The table lists elastic constant C44, transverse speed of sound, formation energy and lattice parameter a for 6 crystals with the cubic Laves structure, calculated with PET-OMAD-S in UPET.

| crystal | C44 (GPa) | transverse speed of sound (km/s) | formation energy (eV/atom) | a (Å) |
|---|---|---|---|---|
| YAl2 | 53 | 3.74 | -0.55 | 7.800 |
| CsBi2 | 13 | 1.29 | -0.35 | 9.617 |
| CsSb2 | 19 | 1.78 | -0.33 | 9.236 |
| RbSb2 | 18 | 1.74 | -0.31 | 9.128 |
| KSb2 | 20 | 1.85 | -0.31 | 9.045 |
| NaSb2 | 17 | 1.52 | -0.16 | 8.882 |

Transverse speed of sound is highest for YAl2, at 3.74 km/s, and lowest for CsBi2, at 1.29 km/s. Sorted by transverse speed of sound, the crystals stand in exactly the same order as sorted by elastic constant C44. The series NaSb2 1.52 km/s, KSb2 1.85 km/s, RbSb2 1.74 km/s, CsSb2 1.78 km/s shows no steady trend in transverse speed of sound.